# Computed values for crystals of two elements: volume per atom and density

For 19 crystals of two elements I ran PBE calculations in VASP 6.6.1. The table shows the resulting volume per atom and density. The average atomic mass is fixed by the formula, so it doesn't depend on the calculations.

| crystal | volume per atom (Å³) | mean atomic mass (u) | density (g/cm³) |
|---|---|---|---|
| Sr2Br3 (Pm-3m) | 42.6 | 83 | 3.23 |
| SnTe3 (Fm-3m) | 28.8 | 125 | 7.24 |
| GeSe3 (I4/mmm) | 26.8 | 77 | 4.80 |
| NdMo (rock salt) | 25.6 | 120 | 7.78 |
| SbS (I4/mmm) | 24.1 | 77 | 5.29 |
| AgCl (P6/mmm) | 22.6 | 72 | 5.26 |
| Be3Te (P-6m2) | 22.5 | 39 | 2.85 |
| Nb2As3 (P-3m1) | 19.1 | 82 | 7.13 |
| ScSi2 (CdI2 type) | 17.4 | 34 | 3.22 |
| Hf5H2 (I4/m) | 16.9 | 128 | 12.58 |
| ZrS (CsCl type) | 16.8 | 62 | 6.11 |
| SiP5 (R-3m) | 16.7 | 30 | 3.04 |
| Pd3F7 (Cmmm) | 15.9 | 45 | 4.73 |
| Li3S2 (P1) | 15.6 | 17 | 1.81 |
| TaF (rock salt) | 13.8 | 100 | 11.99 |
| Ru3N (Cu3Au type) | 12.7 | 79 | 10.37 |
| Ta4H3 (P222) | 11.5 | 104 | 14.97 |
| SmO3 (P6/mmm) | 11.2 | 50 | 7.33 |
| LiH (WC type) | 8.3 | 4 | 0.80 |

I get the highest density for Ta4H3, 14.97 g/cm³, and the lowest density for LiH, 0.80 g/cm³. In general, the density and the mean atomic mass go up together here. Where the density is higher, the mean atomic mass tends to be higher too. One case that doesn't fit is SmO3 compared with Sr2Br3. The density of SmO3 is 7.33 g/cm³ and that of Sr2Br3 is 3.23 g/cm³, but the mean atomic mass of SmO3 (50 u) is lower than the 83 u of Sr2Br3. The volume per atom explains it. For Sr2Br3 it is 42.6 Å³, compared with 11.2 Å³ for SmO3, and that more than makes up for the heavier atoms of Sr2Br3.